### Computed mean nearest-neighbour distance and density of states near the Fermi level for crystals that contain bismuth

For 13 crystals that contain bismuth, we calculated the mean nearest-neighbour distance and density of states near the Fermi level. The calculations used PBE and were carried out in VASP. The mean atomic mass needs no simulation. Each formula determines it.

```
crystal      structure  mean nearest-neighbour distance (Å)  mean atomic mass (u)  DOS within 0.2 eV of the Fermi level (states/eV per atom)
LaBi         CsCl type                               3.5079                   174                                                        1.0
Ba2InBi           Amm2                               3.4312                   150                                                        0.6
In2Bi      cubic Laves                               3.3403                   146                                                        0.6
Bi4As           I4/mmm                               3.2211                   182                                                        0.7
SnBi         NiAs type                               3.2006                   164                                                        0.5
Zr6BiSb          P-6m2                               3.1340                   110                                                        1.2
Au3Bi2           P-3m1                               2.8662                   202                                                        0.5
Ga2InBi3         I-4m2                               2.8314                   147                                                        0.1
PdBiSb             P-1                               2.8064                   146                                                        0.4
Ga4BiSb3         P-43m                               2.7095                   107                                                        0.0
Sr2NbBiS6       P4/mmm                               2.6943                    67                                                        0.1
PbBiO2        P6_3/mmc                               2.3240                   112                                                        0.5
TiRuBi2O6         Pmm2                               2.0180                    66                                                        0.3
```

The mean nearest-neighbour distance is largest for LaBi (3.5079 Å) and smallest for TiRuBi2O6 (2.0180 Å). There is a clear tendency here. The mean nearest-neighbour distance is usually larger when the density of states near the Fermi level is higher. Compare PbBiO2 with Ga2InBi3. The density of states near the Fermi level is 0.5 states/eV per atom for PbBiO2 and 0.1 states/eV per atom for Ga2InBi3. The mean nearest-neighbour distance is 2.3240 Å for PbBiO2 and 2.8314 Å for Ga2InBi3. So PbBiO2 has the higher density of states near the Fermi level but the smaller mean nearest-neighbour distance. The tendency also breaks down for Zr6BiSb and Ba2InBi. With 1.2 states/eV per atom, Zr6BiSb has a higher density of states near the Fermi level than Ba2InBi, which has 0.6 states/eV per atom. Even so, the mean nearest-neighbour distance of Zr6BiSb is smaller, at 3.1340 Å versus 3.4312 Å.